We calculate the density, lattice parameter a and formation energy of 8 crystals of space group P3m1 that contain carbon with PBEsol, using VASP, and collect the results in the table below. Note the difference in origin: the calculations give the other values, while the formula gives the mean atomic mass.

| crystal | mean atomic mass (u) | density (g/cm³) | a (Å) | formation energy (eV/atom) |
|---|---|---|---|---|
| Si3Ge5Pb3C | 90.1 | 6.3 | 4.035 | 0.45 |
| Si2Ge3C | 47.7 | 4.4 | 3.706 | 0.34 |
| VWC2 | 64.7 | 9.1 | 3.206 | 0.29 |
| Al5Ga5As2C6 | 39.2 | 4.7 | 3.463 | 0.24 |
| Ta4GeSnC4 | 96.3 | 10.2 | 3.534 | 0.19 |
| HfNb5Ge3C3 | 74.7 | 7.3 | 3.194 | 0.17 |
| HfTaVC3 | 74.4 | 11.6 | 3.124 | −0.72 |
| ZrHf2CN2 | 81.4 | 11.4 | 3.223 | −1.69 |

The lattice parameter a ranges from 3.124 Å for HfTaVC3 up to 4.035 Å for Si3Ge5Pb3C. In general, a larger lattice parameter a goes with a higher formation energy in this table. Compare Ta4GeSnC4 and VWC2: the lattice parameter a is 3.534 Å for Ta4GeSnC4 and 3.206 Å for VWC2, while the formation energy is 0.19 eV/atom and 0.29 eV/atom. So Ta4GeSnC4 has the larger lattice parameter a but a lower formation energy. Compare HfNb5Ge3C3 with ZrHf2CN2. Their lattice parameters a almost match, at 3.194 Å and 3.223 Å, while their formation energies differ clearly, at 0.17 eV/atom and −1.69 eV/atom. Split the table into the 3 crystals that contain hafnium and the rest. The mean lattice parameter a is 3.180 Å in the first group and 3.589 Å in the second.